### Crystals that contain nitrogen, calculated formation energy and mean nearest-neighbour distance

Given below: formation energy and mean nearest-neighbour distance of 9 crystals that contain nitrogen. All values were calculated with PBEsol, using VASP.

```
crystal            formation energy (eV/atom)  mean nearest-neighbour distance (Å)
TaNb5N10 (Cm)                          -1.049                               1.9868
Sc2CuSnN4 (P-6m2)                      -0.601                               2.0614
Sc2AlInN4 (Pmma)                       -1.212                               2.1161
Au3N (ReO3 type)                        0.841                               2.1199
NbVN2 (P-62m)                          -1.340                               2.1265
ZrNbW2N4 (Pmm2)                        -0.965                               2.1628
Hf4Ta2CN5 (P-3m1)                      -1.543                               2.2075
Y3Sc4GaN8 (Pmmm)                       -1.674                               2.2619
Zr7C3N4 (R-3m)                         -1.550                               2.2853
```

Zr7C3N4 has the largest mean nearest-neighbour distance in the table, 2.2853 Å, and TaNb5N10 the smallest, 1.9868 Å. The formation energy tends to be lower where the mean nearest-neighbour distance is larger. Au3N and TaNb5N10 go against this. Au3N has the larger mean nearest-neighbour distance (2.1199 Å against 1.9868 Å), yet its formation energy is higher: 0.841 eV/atom against -1.049 eV/atom.